Table of densities for crystals of space group P-3m1

Calculations with r2SCAN in the unnamed plane-wave code gave the densities shown below for 9 crystals of space group P-3m1. Mean atomic mass is derived from the formula, not from the calculations.

```
crystal	mean atomic mass (u)	density (g/cm³)
MoTe2	117.05	6.96
Ba3As2	112.37	4.88
Ti	47.87	4.57
AlH2O2	12.20	2.38
In2O3	55.53	7.47
CaSi2	32.08	2.49
Ga2O3	37.49	5.87
Al2O3	20.39	2.88
AlNi2	48.12	7.12
```

The density ranges from 2.38 g/cm³ for AlH2O2 to 7.47 g/cm³ for In2O3. Sorting by density shows a tendency: a higher density is usually paired with a higher mean atomic mass. In2O3 departs from the tendency relative to MoTe2: a higher density (7.47 g/cm³ against 6.96 g/cm³) with a lower mean atomic mass (55.53 u against 117.05 u). Although the atoms of MoTe2 are heavier than those of In2O3, MoTe2 has the lower density. Its volume per atom is 27.91 Å³, against 12.35 Å³ for In2O3. Since density is mean atomic mass divided by volume per atom, this volume difference accounts for the result. For Al2O3 2.88 g/cm³, Ga2O3 5.87 g/cm³, In2O3 7.47 g/cm³, where one element moves down its group, each step raises the density.